All values in the table were calculated with LDA in VASP 6.6.1 and give the work function and density of states near the Fermi level of 10 films with (010) faces. Prior to these calculations, the structures were relaxed with PBE.

| crystal | crystal structure | film | work function (eV) | DOS within 0.2 eV of the Fermi level (states/eV per atom) |
|---|---|---|---|---|
| TiSi(010) | Cmmm | 10.5 Å | 3.926 | 0.7 |
| WP2(010) | Cmc2_1 | 11.2 Å | 5.116 | 0.4 |
| Ni2SiGe(010) | Pmc2_1 | 5.7 Å | 4.714 | 0.6 |
| TiAl2(010) | – | 12 Å, Al at the surface | 4.455 | 0.5 |
| ZrTiSi2(010) | Pmc2_1 | 15.5 Å | 3.983 | 0.7 |
| PdSe2(010) | Pa-3 | 6.3 Å | 5.397 | 0.3 |
| NiSi(010) | Pmmn | 14.7 Å | 5.054 | 0.3 |
| NbMo(010) | Cmmm | 9.1 Å | 4.735 | 1.0 |
| W3Si5Ge(010) | Fmm2 | 13.8 Å | 4.641 | 0.5 |
| HfCo2WSi2(010) | Pmc2_1 | 21.2 Å | 4.071 | 0.6 |

Crystals with a larger work function tend to have a lower density of states near the Fermi level. One exception is NbMo(010), whose work function (4.735 eV) is larger than that of HfCo2WSi2(010) (4.071 eV) while its density of states near the Fermi level (1.0 states/eV per atom) is higher than that of HfCo2WSi2(010) (0.6 states/eV per atom).